### Calculated band gaps for crystals that contain palladium

For 8 crystals that contain palladium, the band gaps below were calculated with TASK in GPAW. Before these calculations, each structure was relaxed with PBEsol. No calculation enters the mean atomic mass, which follows from the formula.

```json
[
  {"crystal": "Pd2TeSeS2 (P2_1)", "mean atomic mass (u)": 80.59, "band gap (eV)": 0.0},
  {"crystal": "ZrHfPd2Sn2 (P-4m2)", "mean atomic mass (u)": 120.00, "band gap (eV)": 0.6},
  {"crystal": "PdSeS (Pca2_1)", "mean atomic mass (u)": 72.48, "band gap (eV)": 0.0},
  {"crystal": "PdTeS (Pca2_1)", "mean atomic mass (u)": 88.69, "band gap (eV)": 0.0},
  {"crystal": "ZrPdSn (half-Heusler)", "mean atomic mass (u)": 105.45, "band gap (eV)": 0.7},
  {"crystal": "TiPdGe (half-Heusler)", "mean atomic mass (u)": 75.64, "band gap (eV)": 0.9},
  {"crystal": "PdP2 (C2/c)", "mean atomic mass (u)": 56.12, "band gap (eV)": 0.7},
  {"crystal": "YPdBi (half-Heusler)", "mean atomic mass (u)": 134.77, "band gap (eV)": 0.3}
]
```

The 3 crystals that contain sulfur have a mean band gap of 0.0 eV, the others one of 0.6 eV. The band gap does not follow the mean atomic mass in any clear way here.